Crystals that contain iron: density, volume per atom, bulk modulus and Young's modulus

Below you will find 17 crystals that contain iron, each with its density, volume per atom, bulk modulus and Young's modulus as calculated in LAMMPS with MEAM.

| crystal | structure | density (g/cm³) | volume per atom (Å³) | bulk modulus (GPa) | Young's modulus (GPa) |
|---|---|---|---|---|---|
| FeCo2Ni2 | C2/m | 8.618 | 11.219 | 203 | 212 |
| FeCo3 | P-3m1 | 8.597 | 11.235 | 201 | 210 |
| Fe3CoNi8 | Pmmm | 8.571 | 11.237 | 189 | 239 |
| MnFeCo3Ni3 | R-3m | 8.559 | 11.244 | 203 | 218 |
| FeCo3 | Fm-3m | 8.556 | 11.288 | 214 | 206 |
| MnFe3Ni12 | P4/mmm | 8.555 | 11.243 | 183 | 228 |
| MnFeCoNi2 | Pc | 8.333 | 11.442 | 181 | 183 |
| Fe2CoNi | P-6m2 | 8.325 | 11.436 | 194 | 188 |
| Mn5Fe4Co6Ni | Fmmm | 8.190 | 11.536 | 184 | 169 |
| Fe7Co6Ni | P2/m | 8.183 | 11.643 | 211 | 202 |
| CrFeNi2 | Pmmm | 8.173 | 11.440 | 186 | 169 |
| Fe4CoNi | Pm | 8.169 | 11.553 | 187 | 181 |
| CrFeNi2 | P4mm | 8.153 | 11.468 | 177 | 159 |
| Fe7Co | P2/m | 8.007 | 11.662 | 183 | 214 |
| Mn2FeCo | P4/mmm | 7.983 | 11.683 | 166 | 148 |
| MnFe3 | Cmmm | 7.792 | 11.852 | 165 | 200 |
| MnFe2 | Fmmm | 7.757 | 11.890 | 162 | 193 |

The density ranges from 7.757 g/cm³ for MnFe2 up to 8.618 g/cm³ for FeCo2Ni2. There is a tendency for a higher density to go with a smaller volume per atom. It is a tendency, not a strict rule. Compare Fe7Co6Ni with CrFeNi2 (P4mm): the density is 8.183 g/cm³ for Fe7Co6Ni and 8.153 g/cm³ for CrFeNi2 (P4mm), so Fe7Co6Ni has the higher density. Even so, its volume per atom of 11.643 Å³ is larger than the 11.468 Å³ of CrFeNi2 (P4mm). To get the density, divide the mean atomic mass by the volume per atom. Taking mass in u and volume in Å³, the quotient times 1.6605 gives g/cm³. Averaged over the 12 crystals that contain cobalt, the density is 8.341 g/cm³. For the remaining crystals the mean is 8.086 g/cm³. Whether all of these crystals can be made is not something these calculations show. Some of them exist only on paper.